For 13 films with (100) faces, we calculated the mean nearest-neighbour distance, work function and density of states near the Fermi level with LDA, using SIESTA. The results are collected in the table below.

```
crystal          crystal structure                    film  mean nearest-neighbour distance (Å)  work function (eV)  DOS within 0.2 eV of the Fermi level (states/eV per atom)
NaLiFe2As2(100)                  –  8 Å, Na at the surface                                 2.41                 3.3                                                       0.63
TiMo(100)                     Cmmm                  11.1 Å                                 2.57                 3.3                                                       1.25
Ta7Nb2B6(100)                    –  9 Å, Nb at the surface                                 2.16                 3.8                                                       0.57
FeNi(100)                     Pmmn                   7.5 Å                                 2.36                 4.1                                                       1.11
Ta7V2B6(100)                     –   9 Å, V at the surface                                 2.13                 4.2                                                       0.65
Ta7Mo2B6(100)                    –  9 Å, Mo at the surface                                 2.15                 4.4                                                       0.59
InSb(100)                    I-4m2                  14.5 Å                                 2.96                 4.4                                                       0.47
HfNi4W(100)                      –  8 Å, Ni at the surface                                 2.47                 4.6                                                       0.91
NiAs2(100)                    Pnnm                  11.8 Å                                 2.28                 4.8                                                       0.34
NiIrSi2(100)                Pmn2_1                   7.0 Å                                 2.28                 5.0                                                       0.51
HfNi2Pt2W(100)                   –  8 Å, Pt at the surface                                 2.53                 5.0                                                       0.89
Ru2SO3(100)                      –   9 Å, S at the surface                                 1.96                 5.6                                                       0.75
VO2(100)                    rutile                  11.3 Å                                 1.83                 5.7                                                       0.60
```

Within this table, the density of states near the Fermi level and the work function show no clear relation. The highest density of states near the Fermi level in the table belongs to TiMo(100) (1.25 states/eV per atom), and the lowest to NiAs2(100) (0.34 states/eV per atom). For Ta7Mo2B6(100) and VO2(100), the density of states near the Fermi level is nearly the same, 0.59 states/eV per atom and 0.60 states/eV per atom, whereas the work function differs clearly, 4.4 eV compared with 5.7 eV.